### Calculated band gap and net spin moment per atom of crystals that contain lanthanum

VASP 6.6.1 was used with HSE06 to calculate the band gap and net spin moment per atom of the 11 crystals that contain lanthanum tabulated below. Structures were taken as relaxed with PBEsol prior to the calculations reported here.

| crystal | structure | band gap (eV) | net moment per atom (μB) |
|---|---|---|---|
| La2AlRuO6 | P4/mmm | 0.000 | 0.10 |
| La3Al2RuO9 | Cmmm | 0.000 | 0.04 |
| LaSmCl6 | P-6 | 0.000 | 0.62 |
| LaRu2BiO6 | R32 | 0.000 | 0.20 |
| LaEuMn2O6 | P4/mmm | 0.000 | 1.40 |
| La2ScFeO6 | R-3 | 1.382 | 0.30 |
| NaLa2FeO6 | R-3 | 2.547 | 0.30 |
| LaCeCl6 | P-6 | 4.005 | 0.12 |
| LaCrO3 | R-3c | 4.484 | 0.00 |
| LaPrCl6 | P-6 | 4.540 | 0.25 |
| LaGdO3 | P3m1 | 5.621 | 1.40 |

There is no discernible trend connecting band gap with net spin moment per atom in this set.